Densities of states at the Fermi level computed for a set of crystals of three elements

The densities of states at the Fermi level of 13 crystals of three elements were computed at the LDA level with GPAW 26.7.0. The table below collects the results. All structures used here had been relaxed beforehand with PBE+D3(BJ). The mean atomic mass followed from the formula and was not part of the calculated results.

```
crystal    structure  DOS at the Fermi level (states/eV per atom)  mean atomic mass (u)
TiSeS          P-3m1                                         0.33                 52.97
TaSnTe4         P2/m                                         0.45                135.01
HfPtTe4         P2/m                                         0.38                147.33
CuSnO2          P4mm                                         0.49                 53.56
Sc4Te3Se3         Cm                                         0.16                 79.95
Ga4Te3Se3         Cm                                         0.28                 89.86
WAsI           P-6m2                                         0.79                128.55
TaSnSe4         P2/m                                         0.51                102.59
TiSiS2          Pmm2                                         0.18                 35.02
Ti2TeSe3        P3m1                                         0.49                 76.71
NbSeS         P6_3mc                                         0.98                 67.98
TiPS3            R-3                                         0.61                 35.00
PtSeS           P3m1                                         0.19                102.04
```

The highest density of states at the Fermi level was found for NbSeS, at 0.98 states/eV per atom. The lowest density of states at the Fermi level belonged to Sc4Te3Se3, at 0.16 states/eV per atom. Comparing density of states at the Fermi level with mean atomic mass for these crystals gave no clear tendency in either direction.